Maximum shift of a host atom and outward shift of the neighbours computed for a set of tellurium vacancies in crystals that contain tellurium

This table collects calculated maximum shift of a host atom and outward shift of the neighbours for 13 tellurium vacancies in crystals that contain tellurium, obtained with MACE-MPA-0+D3(BJ) in MACE.

| crystal | crystal structure | defect | max. shift of a host atom (Å) | mean outward shift of neighbours (Å) |
|---|---|---|---|---|
| Sb2Te2Se | R3m | Te vacancy (3-fold site), cell of 34 atoms | 0.15 | -0.03 |
| BiSb3Te6 | R3m | Te vacancy (site 4 of 6), cell of 29 atoms | 0.14 | -0.05 |
| Mo2Te2SeS | P3m1 | Te vacancy (site 2 of 2), cell of 23 atoms | 0.06 | -0.05 |
| Sb4Te5Se | – | Te vacancy (site 2 of 3), sheet, cell of 19 atoms | 0.16 | -0.07 |
| BiSb5Te9 | P3m1 | Te vacancy (site 1 of 9), cell of 44 atoms | 0.16 | -0.08 |
| ZnCdTe2 | P-4m2 | Te vacancy, cell of 31 atoms | 0.87 | -0.12 |
| Bi3SbTe6 | R3m | Te vacancy (site 4 of 6), cell of 29 atoms | 0.18 | -0.18 |
| HgCdTe2 | Cm | Te vacancy (site 5 of 6), cell of 35 atoms | 2.41 | -0.35 |
| GaInTeSe | R3m | Te vacancy, +1% biaxial strain in the (0001) plane, cell of 27 atoms | 0.54 | -0.46 |
| Ga2TeSe | P-6m2 | Te vacancy, cell of 31 atoms | 0.50 | -0.49 |
| InTe | R3m | Te vacancy (site 2 of 2), +1.2% biaxial strain in the (0001) plane, cell of 27 atoms | 0.57 | -0.52 |
| CdTe | zinc blende | Te vacancy, cell of 31 atoms | 0.75 | -0.75 |
| ThTe2I2 | C2/m | Te vacancy (site 2 of 2), cell of 29 atoms | 1.82 | -1.82 |

The Te vacancy in HgCdTe2 has the largest maximum shift of a host atom in the set, 2.41 Å, while the Te vacancy in Mo2Te2SeS has the smallest maximum shift of a host atom, 0.06 Å. In general, the outward shift of the neighbours is smaller where the maximum shift of a host atom is larger. An exception appears when the Te vacancy in ZnCdTe2 is compared with the Te vacancy in Ga2TeSe. With a maximum shift of a host atom of 0.87 Å against 0.50 Å, the Te vacancy in ZnCdTe2 has the larger maximum shift of a host atom, while its outward shift of the neighbours (-0.12 Å) is larger than that of the Te vacancy in Ga2TeSe (-0.49 Å). Averaged over the 3 crystals that contain cadmium, the maximum shift of a host atom is 1.34 Å. The remaining crystals average 0.43 Å.